Calculated net spin moment per atom and density of states near the Fermi level for crystals that contain silver

For 11 crystals that contain silver, the net spin moment per atom and density of states near the Fermi level were calculated with PBEsol in Quantum ESPRESSO 7.5, and the results are collected below. The mean atomic mass in the table is not a result of the calculations but follows directly from the formula.

| crystal | structure | net moment per atom (μB) | DOS within 0.2 eV of the Fermi level (states/eV per atom) | mean atomic mass (u) |
|---|---|---|---|---|
| Al5Ag2IrRu | Pmm2 | 0.081 | 0.7 | 71.55 |
| Li4In2CoAg | R3m | 0.084 | 0.6 | 53.03 |
| CoAg2Sn | F-43m | 0.242 | 0.7 | 98.35 |
| CoCuAg2 | P4mm | 0.427 | 0.9 | 84.55 |
| Co2AgSn | F-43m | 0.720 | 1.3 | 86.11 |
| CoAg | Cmmm | 0.857 | 1.0 | 83.40 |
| LiMnAgS2 | I-4m2 | 0.932 | 0.3 | 46.77 |
| Mn3Cu5Ag2 | P4/mmm | 1.100 | 0.6 | 69.83 |
| LaMn2Ag3 | P6/mmm | 1.200 | 0.8 | 95.40 |
| Co3Ag | Pmmm | 1.280 | 1.1 | 71.17 |
| Fe2Co3Ag3 | P4mm | 1.317 | 0.8 | 76.51 |

At 1.317 μB, the net spin moment per atom of Fe2Co3Ag3 is the largest in the table. At the other end stands Al5Ag2IrRu, whose net spin moment per atom of 0.081 μB is the smallest. Sorting the crystals by density of states near the Fermi level leaves their net spin moment per atom without any recognisable pattern. If we separate the 3 crystals that contain manganese from the rest, their mean net spin moment per atom is 1.077 μB, compared with 0.626 μB for the rest.